We calculate the density and shear modulus of 12 crystals that contain sulfur with rev-vdW-DF2 in VASP 6.6.1, and the following table reports the results.

```
crystal              density (g/cm³)  shear modulus (GPa)
SiS2 (Ibam)                      2.1                    8
MgS (rock salt)                  2.7                   56
Al2SeS (Cm)                      2.9                   15
TiS2 (P6_3mc)                    3.2                   23
Mg2Al2Te2S3 (P-3m1)              3.5                   21
TiSeS (P-3m1)                    4.4                   29
Ge2SeS (P4/mmm)                  5.0                   48
HfSnSe2S2 (P-3m1)                6.0                   23
HfSeS (P-3m1)                    6.9                   26
WMoTeS3 (Pm)                     7.0                   34
HgS (Pnma)                       7.8                   11
Bi4Te4SO (P2/m)                  7.8                   17
```

The shear modulus does not follow the density in any evident way here. MgS shows the highest shear modulus in the table (56 GPa), while SiS2 shows the lowest (8 GPa).